## Crystals that contain carbon: computed maximum zone-centre phonon frequency without LO shift and bulk modulus

In the following table, 17 crystals that contain carbon are compared by their maximum zone-centre phonon frequency without LO shift and bulk modulus, each value calculated with PET-OMat-S in UPET 0.3.1.

```
crystal,"max. phonon at Γ, no LO shift (cm⁻¹)",bulk modulus (GPa)
Ta2W2CN3 (Imm2),680.4,346
TiW3CN3 (P3m1),700.7,327
Nb3CrC2N2 (Cm),669.9,293
TiNb2C3 (Immm),617.8,278
Hf2NbMoC4 (R3m),681.4,267
HfTaVC3 (P3m1),641.2,267
Hf3Nb3C2N4 (C2/m),625.7,260
Ti3CrCN3 (Pm),690.2,260
AlW6SiC4 (P-6m2),676.7,251
Zr2VCN2 (Immm),662.2,227
Nb2Cr2C3 (I4/mmm),735.2,225
Zr3C2N (P-31m),663.5,221
TaNb5C6 (R32),640.8,219
MoSiC2 (P3m1),779.2,209
YNbCS (R3m),489.2,139
VGaSnC (P3m1),749.9,90
Hf2Si2Ge3C (Fmm2),707.4,84
```

- With 779.2 cm⁻¹, MoSiC2 shows the highest maximum zone-centre phonon frequency without LO shift of the set, whereas YNbCS, at 489.2 cm⁻¹, shows the lowest maximum zone-centre phonon frequency without LO shift.
- No clear relation between bulk modulus and maximum zone-centre phonon frequency without LO shift appears in this table.
- Taken on their own, the 3 crystals that contain silicon give a mean maximum zone-centre phonon frequency without LO shift of 721.1 cm⁻¹, against 660.6 cm⁻¹ for the rest.